Films with (100) faces that contain carbon: surface energy and work function

For 12 films with (100) faces that contain carbon, I give the surface energy and work function below. These are calculated values, obtained with PBEsol as implemented in VASP.

| crystal | crystal structure | film | surface energy (J/m²) | work function (eV) |
|---|---|---|---|---|
| Si2GeC(100) | P-4m2 | 15.6 Å | 0.5 | 4.370 |
| Si4Ge2SnC3(100) | I-4m2 | 6.9 Å | 1.2 | 4.600 |
| Si5Ge3C2(100) | I-4m2 | 5.4 Å | 1.3 | 4.919 |
| Si3C(100) | Pmn2_1 | 8.4 Å | 1.3 | 4.878 |
| Si5Ge2C3(100) | C2 | 3.8 Å | 1.6 | 4.910 |
| SiC(100) | Pmma | 9.0 Å | 1.7 | 4.295 |
| HfTi2Nb3C6(100) | C2/m | 19.9 Å | 1.8 | 3.974 |
| TiTa2C3(100) | C2/m | 19.8 Å | 1.9 | 3.729 |
| PrNi2B2C(100) | I4/mmm | 7.2 Å | 2.2 | 3.928 |
| Ta2Mo2CN(100) | I-4m2 | 8.7 Å | 2.3 | 4.077 |
| Ti8CN3(100) | Cmmm | 3.5 Å | 2.6 | 3.670 |
| Ta5NbC6(100) | C2/m | 14.2 Å | 3.6 | 4.206 |

For work function, the range runs from 3.670 eV for Ti8CN3(100) up to 4.919 eV for Si5Ge3C2(100). The surface energy and the work function tend to move in opposite directions in this table. Compare Ta5NbC6(100) with TiTa2C3(100): Ta5NbC6(100) has the higher surface energy (3.6 J/m² versus 1.9 J/m²), but a work function (4.206 eV) that is larger than that of TiTa2C3(100) (3.729 eV). The crystals that contain silicon, 6 in number, average 4.662 eV in work function, while the rest average 3.931 eV.